## Calculated bulk modulus, Young's modulus and maximum zone-centre phonon frequency without LO shift for crystals of space group Pmm2

In this section we look at 8 crystals of space group Pmm2, whose bulk modulus, Young's modulus and maximum zone-centre phonon frequency without LO shift were calculated with PET-OMAD-S in UPET 0.3.1 and are given in the table below.

```
crystal     bulk modulus (GPa)  Young's modulus (GPa)  max. phonon at Γ, no LO shift (cm⁻¹)
Mg3SbP                      44                     56                                 321.0
AlIn3Sb3P                   47                     59                                 315.2
Lu2Ga3In3                   65                     69                                 158.1
Al4BiSbP2                   62                     76                                 381.8
ZrTaSiGe                   139                    145                                 369.7
Ta3NbSi4                   178                    160                                 408.3
HfV3Si4                    156                    169                                 428.7
Pt2Ir2WMo3                 307                    378                                 241.2
```

We can see a general tendency here: where the bulk modulus is higher, the Young's modulus is mostly higher as well. Looking closely, Lu2Ga3In3 and Al4BiSbP2 do not fit the pattern. The bulk modulus is 65 GPa for Lu2Ga3In3 and 62 GPa for Al4BiSbP2, while the Young's modulus is 69 GPa for Lu2Ga3In3 and 76 GPa for Al4BiSbP2, so the Young's modulus of Lu2Ga3In3 is lower.

In the table, Pt2Ir2WMo3 has the highest Young's modulus and Mg3SbP the lowest, with values of 378 GPa and 56 GPa respectively. For the 3 crystals that contain phosphorus, the mean Young's modulus is 64 GPa, and for all the others it is 184 GPa.